### Formation energy, volume per atom, effective hole mass and lattice parameter b of crystals of space group P-1 that contain oxygen

I ran PBEsol calculations in GPAW 26.7.0 for 6 crystals of space group P-1 that contain oxygen, and the table collects the resulting formation energy, volume per atom, effective hole mass and lattice parameter b.

\begin{tabular}{lrrrr}
\hline
crystal & formation energy (eV/atom) & volume per atom (Å³) & hole mass (mₑ) & b (Å) \\
\hline
TiSnSe4O12 & -1.3324 & 14.44 & 2.24 & 6.73 \\
VCdBiO6 & -1.4401 & 13.28 & 1.46 & 6.88 \\
SrCaMg2O8 & -1.8296 & 11.48 & 1.39 & 5.16 \\
SiGe2SnO8 & -1.9465 & 9.70 & 1.34 & 5.31 \\
ZrHfSn2O8 & -2.5963 & 12.39 & 1.71 & 5.77 \\
Zr2HfSnO8 & -3.0381 & 12.51 & 1.83 & 5.80 \\
\hline
\end{tabular}

The lattice parameter b and the volume per atom broadly move together here. A larger lattice parameter b usually means a larger volume per atom, though not in every case. An example that does not fit is VCdBiO6 against TiSnSe4O12: 6.88 Å against 6.73 Å in lattice parameter b, but 13.28 Å³ against 14.44 Å³ in volume per atom, so the volume per atom of VCdBiO6 is smaller. Of all the entries, VCdBiO6 comes out with the largest lattice parameter b (6.88 Å) and SrCaMg2O8 with the smallest (5.16 Å).